Computed elastic constant C13 and Poisson's ratio across crystals of three elements

Calculated with PET-OMat-S in UPET 0.3.1, the elastic constant C13 and Poisson's ratio of 9 crystals of three elements are collected in the table below.

```
crystal   structure  C13 (GPa)  Poisson's ratio
NaNbO3          R-3         27            0.289
BaGa3Cu        I4mm         38            0.268
ZnSiS3          R3c         43            0.344
CdSnP2        I-42d         44            0.274
Al2PdSi2      P-3m1         76            0.348
MnFePd2       I-4m2         87            0.335
FeRu6Sb      P4/mmm        159            0.295
ZrHf5N6       P-3m1        180            0.271
TaWC           P3m1        196            0.297
```

In this set, knowing the Poisson's ratio of a crystal says little about its elastic constant C13. For BaGa3Cu and ZrHf5N6, Poisson's ratio is almost identical at 0.268 and 0.271, whereas elastic constant C13 differs clearly, at 38 GPa and 180 GPa.